For 6 crystals of space group R3m that contain phosphorus, I calculated the lattice parameter c and mean nearest-neighbour distance with PBEsol, using the unnamed code. The values are collected below.

```
crystal      c (Å)  mean nearest-neighbour distance (Å)
B4AsP3      31.757                                 1.96
Ga4AsP3     38.063                                 2.36
Ga4InP5     48.003                                 2.37
Al4AsP3     38.251                                 2.38
Ga2In2AsP3  39.662                                 2.41
In4AsP3     41.087                                 2.56
```

There is a general tendency for the lattice parameter c to be larger in crystals whose mean nearest-neighbour distance is larger, with some departures. One departure from the trend: Ga2In2AsP3 has a larger mean nearest-neighbour distance than Ga4InP5 (2.41 Å versus 2.37 Å), while its lattice parameter c is smaller (39.662 Å versus 48.003 Å). With mean nearest-neighbour distances of 2.36 Å and 2.37 Å, Ga4AsP3 and Ga4InP5 hardly differ in this respect, whereas their lattice parameters c of 38.063 Å and 48.003 Å do. A mean lattice parameter c of 42.917 Å is found for the 3 crystals that contain indium, compared with 36.024 Å for the remainder. Along B4AsP3 31.757 Å, Al4AsP3 38.251 Å, Ga4AsP3 38.063 Å, In4AsP3 41.087 Å, where a single element moves down its group, the lattice parameter c goes up at some steps and down at others.